In the following table, 13 crystals that contain oxygen are compared by their maximum atomic spin moments, as calculated with optB86b-vdW+U in VASP. The crystal structures were relaxed beforehand with PBE. Unlike the other columns, the mean atomic mass is derived from the formula rather than from the calculations.

| crystal | structure | max. spin moment of an atom (μB) | mean atomic mass (u) |
|---|---|---|---|
| Sr2ZrVO6 | P4/mmm | 1.053 | 41.34 |
| RbNiP3O9 | R3 | 1.823 | 27.22 |
| TiTaO4 | P-4m2 | 0.901 | 48.80 |
| VO2 | P4_2/mnm | 1.168 | 27.65 |
| SrCrO3 | cubic perovskite | 2.210 | 37.52 |
| Sr2ZrMnO6 | P4/mmm | 3.243 | 41.74 |
| NaCoO2 | Pmmn | 3.198 | 28.48 |
| KNiP3O9 | R3 | 1.819 | 23.91 |
| LiNiP3O9 | R3 | 1.808 | 21.61 |
| TiNbO4 | I-4m2 | 0.680 | 34.13 |
| CsNiP3O9 | R3 | 1.827 | 30.61 |
| TaVO4 | P-4m2 | 1.903 | 49.31 |
| CrAsO4 | I-4 | 3.029 | 31.82 |

The mean atomic mass and the maximum atomic spin moment of these crystals show no evident connection. Of the crystals listed, Sr2ZrMnO6 has the largest maximum atomic spin moment, at 3.243 μB, and TiNbO4 has the smallest, at 0.680 μB.

With almost equal mean atomic mass values of 41.34 u and 41.74 u, Sr2ZrVO6 and Sr2ZrMnO6 nevertheless show distinctly different maximum atomic spin moment values, 1.053 μB and 3.243 μB. In the series KNiP3O9 1.819 μB, RbNiP3O9 1.823 μB, CsNiP3O9 1.827 μB, where one element is replaced by the next one down in the same group, the maximum atomic spin moment rises at each step.